Table lists 12 crystals that contain cadmium with band gap, volume per atom and density, calculated with PBEsol in GPAW 26.7.0.

```
crystal,structure,band gap (eV),volume per atom (Å³),density (g/cm³)
CdAl2O4,spinel,2.7,10.6,5.17
MgZn2CdGe2O8,Imm2,1.2,11.1,5.78
HfCd2GeO6,R3,2.1,11.5,8.29
Cd2Sb2O7,Fd-3m,0.6,12.4,7.09
CdPtS2,P4/mmm,0.0,17.3,8.93
ZnCd3S4,P-43m,1.2,23.1,4.76
Cd3As2,P4_2/nmc,0.0,25.3,6.40
ZnCd3Se3S,Cm,0.6,25.6,5.44
MnCd3As2I2,P3m1,0.0,31.7,5.21
Cd2HgTe3,I-4m2,0.2,34.1,6.56
CdHg2Te3,Imm2,0.0,34.3,7.23
Rb2CdSnIBr5,Pmmm,0.0,36.5,4.23
```

Of all entries, Rb2CdSnIBr5 has the largest volume per atom and CdAl2O4 the smallest (36.5 Å³ and 10.6 Å³). In most rows a larger band gap goes with a smaller volume per atom. Counterexample: band gap of ZnCd3Se3S is larger than that of CdPtS2 (0.6 eV, 0.0 eV), yet the volume per atom of ZnCd3Se3S is larger (25.6 Å³, 17.3 Å³). Crystals that contain oxygen: 4, mean volume per atom 11.4 Å³. All others: mean 28.5 Å³.